Calculated Young's modulus and longitudinal speed of sound for crystals that contain scandium

Calculations with MACE-MPA-0, performed in MACE, provide the Young's modulus and longitudinal speed of sound of the 17 crystals that contain scandium tabulated below.

```
crystal        structure  Young's modulus (GPa)  longitudinal speed of sound (km/s)
YSc8InN10            P-1                  332.9                                8.63
YSc4AlN6              Cm                  301.5                                8.64
ScInN2            P4/mmm                  285.4                                7.25
ScNbO2              R-3m                  257.0                                7.99
La2Sc8AlInN12       C2/m                  248.7                                7.57
ScNbO4            P2_1/c                  239.7                                8.04
ScNi4Pt             Cmmm                  193.5                                5.28
LaScO3              C2/c                  186.0                                6.46
La2ScAlO6            R-3                  183.9                                6.64
Sc10Si3Ge3         P-62m                  152.2                                6.50
YScTi2O6          P2_1/c                  145.5                                6.84
Sc3PbB             Pm-3m                  131.2                                4.95
Sc2SiSnO7             Cm                  121.1                                6.71
ScSiO               R-3m                  112.7                                6.27
ScIn2Cu3O6         P-3m1                   94.0                                5.41
KScZr2O6            Pmm2                   70.5                                5.71
ScCuTe2             P3m1                   58.9                                3.88
```

The highest Young's modulus in the table belongs to YSc8InN10 (332.9 GPa), whereas the lowest Young's modulus is found for ScCuTe2 (58.9 GPa). The longitudinal speed of sound and the Young's modulus show a broad tendency to go together. Crystals with a higher longitudinal speed of sound mostly also have a higher Young's modulus. Against this tendency, Sc2SiSnO7 has a higher longitudinal speed of sound than ScNi4Pt (6.71 km/s and 5.28 km/s) but a lower Young's modulus (121.1 GPa and 193.5 GPa).